The table below collects the calculated density of states near the Fermi level, distance to the site's neighbours and change in volume per atom of 16 point defects in crystals that contain cobalt, obtained with r2SCAN in the unnamed plane-wave code.

\begin{tabular}{lrrrrr}
\hline
crystal & crystal structure & defect & DOS within 0.4 eV of the Fermi level (states/eV per atom) & mean distance to neighbours (Å) & change in volume (\%) \\
\hline
CoNi4Si10 & Immm & 25\% Cu & 0.25 & 2.38 & 2.643 \\
TiCo2 & cubic Laves & Ir-doped, cell of 24 atoms & 1.32 & 2.41 & 2.069 \\
HfCo4Ge6 & I-42m & Zn-doped, cell of 33 atoms & 0.47 & 2.42 & -0.520 \\
AlCo & CsCl type & Ge-doped, cell of 32 atoms & 0.53 & 2.42 & 0.121 \\
CoCuSi2 & Pmc2\_1 & 12.5\% Pt & 0.30 & 2.44 & 2.125 \\
Co2NiSi6 & P-3m1 & In-doped, cell of 36 atoms & 0.24 & 2.46 & 2.272 \\
Lu2Ga8Co & P4/mmm & 6.25\% Al & 0.30 & 2.46 & -0.278 \\
FeCo2Ge & Heusler & Ga-doped, cell of 32 atoms & 0.20 & 2.48 & -0.330 \\
Al3FeCo4 & Im-3m & Pt-doped, cell of 32 atoms & 0.41 & 2.52 & 1.526 \\
CoNi3Si4 & Pm & Pt-doped, cell of 32 atoms & 0.27 & 2.55 & 1.800 \\
NbAlCo2 & Heusler & Ga-doped, cell of 32 atoms & 0.25 & 2.58 & -0.076 \\
Fe3Co5Pd2 & P3m1 & 16.7\% Al & 0.89 & 2.60 & 0.786 \\
Co3Ni2Si10 & R-3m & 25\% Au & 0.23 & 2.60 & 3.610 \\
TiCo & CsCl type & Rh-doped, cell of 32 atoms & 0.66 & 2.64 & 0.796 \\
Al6CoCu2Ir3 & Amm2 & 16.7\% Ru & 0.33 & 2.72 & -0.187 \\
V3Co & Pm-3n & Nb-doped, cell of 32 atoms & 0.94 & 2.73 & 1.367 \\
\hline
\end{tabular}

Across the table, the change in volume per atom is largest for Co3Ni2Si10 with 25% Au (3.610 %) and smallest for Zn-doped HfCo4Ge6 (-0.520 %). No clear connection between the density of states near the Fermi level and the change in volume per atom appears in these data. For the 5 crystals that contain silicon, the change in volume per atom averages 2.490 %, whereas the other crystals average 0.479 %.